For this part of the report, 13 crystals of four elements were calculated with HSE06@PBE in GPAW, and their band gaps are given in the table. The atomic positions and cell shapes came from an earlier relaxation with r2SCAN. The mean atomic mass was not calculated in the runs. It was worked out from the chemical formula.

```
crystal      structure  band gap (eV)  mean atomic mass (u)
Cd2HgTe2S         Imm2           0.79                   119
Cs2TaAgS4         Fddd           3.70                    85
CsKPtC2           P2/c           1.93                    78
Ga2In2AsP3          Pm           0.96                    67
SrAlSnH           P3m1           1.06                    59
Cs5Rb6NaO12       Pmm2           2.95                    58
K4CdAsP            R3m           1.31                    54
Sr2ZrSnO6       P4/mbm           4.63                    48
La2MgSiO6       P4/mmm           4.82                    43
SiGeSn2O8           P1           4.54                    39
Sr2MgGe2O7     P-42_1m           5.47                    38
ZnAl2SnN4           Pm           2.21                    37
Li2ZrSO6            R3           4.89                    23
```

When the crystals were compared, those with a higher mean atomic mass mostly had a smaller band gap. Cs2TaAgS4 and K4CdAsP went against this. With 85 u, Cs2TaAgS4 had a higher mean atomic mass than K4CdAsP, which had 54 u. Even so, the band gap of Cs2TaAgS4, 3.70 eV, was larger than that of K4CdAsP, 1.31 eV. For the 6 crystals that contain oxygen, the mean band gap came to 4.55 eV, compared with 1.71 eV for all the others. Although the mean atomic mass of SrAlSnH (59 u) was very close to that of Cs5Rb6NaO12 (58 u), the band gap was clearly different: 1.06 eV for SrAlSnH and 2.95 eV for Cs5Rb6NaO12.